The table lists the band gap and volume per atom of 6 crystals of space group R-3m that contain oxygen, calculated with PBE+U in VASP 6.6.1.

```
crystal,band gap (eV),volume per atom (Å³)
MnCoO2,0.0,10.46
CoPtO2,0.0,10.49
NaCrO2,2.9,10.74
NaScO2,4.0,12.01
NaYO2,4.3,14.13
NaLaO2,3.9,16.46
```

Of the crystals listed, NaLaO2 has the largest volume per atom (16.46 Å³) and MnCoO2 the smallest volume per atom (10.46 Å³). The volume per atom and the band gap generally rise together across the table. The tendency does not hold for NaLaO2 and NaScO2. The volume per atom of NaLaO2 is larger, 16.46 Å³ against 12.01 Å³, but its band gap, 3.9 eV, is smaller than that of NaScO2, 4.0 eV. In the series NaScO2 12.01 Å³, NaYO2 14.13 Å³, NaLaO2 16.46 Å³, one element is replaced by the next one down its group, and the volume per atom rises at each step.